# Crystals of space group R-3m that contain cobalt compared by elastic constant C44, minimum optical phonon frequency and elastic constant C33

This table gathers the elastic constant C44, minimum optical phonon frequency and elastic constant C33 of 7 crystals of space group R-3m that contain cobalt, all computed at the MACE-MPA-0 level with MACE.

```
crystal     C44 (GPa)  min. optical phonon at Γ (cm⁻¹)  C33 (GPa)
TiCo4W          80.63                             68.4        288
Co2Cu3          57.18                             71.5        276
InFe2Co4Sb      49.52                             80.0        327
Mn3Ga2Co3       46.37                             88.1        248
Co2Au3          39.91                             39.0        217
MnCoNi6         39.41                             94.4        370
Co2Ag3          30.39                             43.3        174
```

- There is a general tendency for the minimum optical phonon frequency to be higher where the elastic constant C33 is higher.
- The trend fails for TiCo4W against Mn3Ga2Co3: TiCo4W leads in elastic constant C33 (288 GPa against 248 GPa), but its minimum optical phonon frequency is lower (68.4 cm⁻¹ against 88.1 cm⁻¹).
- The minimum optical phonon frequency decreases without interruption in the series Co2Cu3 71.5 cm⁻¹, Co2Ag3 43.3 cm⁻¹, Co2Au3 39.0 cm⁻¹, in which one element descends through its group.
- The spread in minimum optical phonon frequency is bounded by Co2Au3, at 39.0 cm⁻¹, and MnCoNi6, at 94.4 cm⁻¹.